Elastic constant C13, lattice parameter a, Poisson's ratio and elastic constant C33 for crystals with the hcp structure

The table below covers 6 crystals with the hcp structure. For each one it gives the elastic constant C13, lattice parameter a, Poisson's ratio and elastic constant C33 as I computed them with EAM in LAMMPS.

```
crystal	C13 (GPa)	a (Å)	Poisson's ratio	C33 (GPa)
Ru	335.1	2.7045	0.3162	792.31
Re	234.0	2.7610	0.3074	681.41
Cu	80.8	2.5570	0.3523	264.97
Ni	77.0	2.4831	0.3052	246.71
Au	132.6	2.8760	0.4189	228.66
Zr	67.0	3.2341	0.3564	180.23
```

Crystals with a larger lattice parameter a mostly have a higher Poisson's ratio as well, though not in every case. I'd point to Re and Cu as one exception. The lattice parameter a is 2.7610 Å for Re and 2.5570 Å for Cu, while the Poisson's ratio is 0.3074 for Re and 0.3523 for Cu, so the Poisson's ratio of Re is lower despite its larger lattice parameter a. Au has the highest Poisson's ratio in the table at 0.4189, and Ni has the lowest Poisson's ratio at 0.3052.